We calculated the mean nearest-neighbour distance, formation energy and shear modulus of 17 crystals of four elements with PBE, using GPAW 26.7.0. The values are collected below.

```json
[
  {"crystal": "K4ZnAsP (R3m)", "mean nearest-neighbour distance (Å)": 2.888, "formation energy (eV/atom)": -0.4391, "shear modulus (GPa)": 8.1},
  {"crystal": "CsSnBr2Cl (P4/mmm)", "mean nearest-neighbour distance (Å)": 3.116, "formation energy (eV/atom)": -1.3817, "shear modulus (GPa)": 9.1},
  {"crystal": "AlGaInSb3 (P3m1)", "mean nearest-neighbour distance (Å)": 2.718, "formation energy (eV/atom)": -0.1439, "shear modulus (GPa)": 24.1},
  {"crystal": "GaCuTeSe (Cc)", "mean nearest-neighbour distance (Å)": 2.493, "formation energy (eV/atom)": -0.3806, "shear modulus (GPa)": 26.0},
  {"crystal": "AlGaBiP (Pmm2)", "mean nearest-neighbour distance (Å)": 2.525, "formation energy (eV/atom)": -0.1396, "shear modulus (GPa)": 29.3},
  {"crystal": "Al2GaSb2As (P3m1)", "mean nearest-neighbour distance (Å)": 2.589, "formation energy (eV/atom)": -0.2438, "shear modulus (GPa)": 31.6},
  {"crystal": "Al2In2As3P (Pmm2)", "mean nearest-neighbour distance (Å)": 2.498, "formation energy (eV/atom)": -0.3677, "shear modulus (GPa)": 33.5},
  {"crystal": "AlGa2SbAs2 (I-4m2)", "mean nearest-neighbour distance (Å)": 2.536, "formation energy (eV/atom)": -0.3060, "shear modulus (GPa)": 35.4},
  {"crystal": "Mg6SiGeSn (Imm2)", "mean nearest-neighbour distance (Å)": 2.787, "formation energy (eV/atom)": -0.1935, "shear modulus (GPa)": 38.2},
  {"crystal": "Zn2SiGeAs4 (I-4)", "mean nearest-neighbour distance (Å)": 2.428, "formation energy (eV/atom)": -0.1796, "shear modulus (GPa)": 39.8},
  {"crystal": "Sr2TiPbO6 (P4mm)", "mean nearest-neighbour distance (Å)": 2.087, "formation energy (eV/atom)": -2.3550, "shear modulus (GPa)": 45.3},
  {"crystal": "CeCuAgGe2 (I-4m2)", "mean nearest-neighbour distance (Å)": 2.664, "formation energy (eV/atom)": -0.4156, "shear modulus (GPa)": 46.2},
  {"crystal": "ZrHfPb2O6 (R3m)", "mean nearest-neighbour distance (Å)": 2.124, "formation energy (eV/atom)": -2.4968, "shear modulus (GPa)": 57.1},
  {"crystal": "Mg4SnPbO8 (F-43m)", "mean nearest-neighbour distance (Å)": 2.054, "formation energy (eV/atom)": -2.0730, "shear modulus (GPa)": 59.5},
  {"crystal": "ZrHfPb2O6 (P4/mmm)", "mean nearest-neighbour distance (Å)": 2.259, "formation energy (eV/atom)": -2.4521, "shear modulus (GPa)": 82.3},
  {"crystal": "Ba2ZrTiO6 (P4mm)", "mean nearest-neighbour distance (Å)": 2.157, "formation energy (eV/atom)": -3.1609, "shear modulus (GPa)": 86.1},
  {"crystal": "Cs2TaNbO6 (Fm-3m)", "mean nearest-neighbour distance (Å)": 2.242, "formation energy (eV/atom)": -2.2973, "shear modulus (GPa)": 114.3}
]
```

Crystals with a larger mean nearest-neighbour distance mostly have a lower shear modulus. The tendency does not hold for Mg6SiGeSn and GaCuTeSe. With a mean nearest-neighbour distance of 2.787 Å against 2.493 Å, Mg6SiGeSn still has a shear modulus of 38.2 GPa, which is higher than the 26.0 GPa of GaCuTeSe.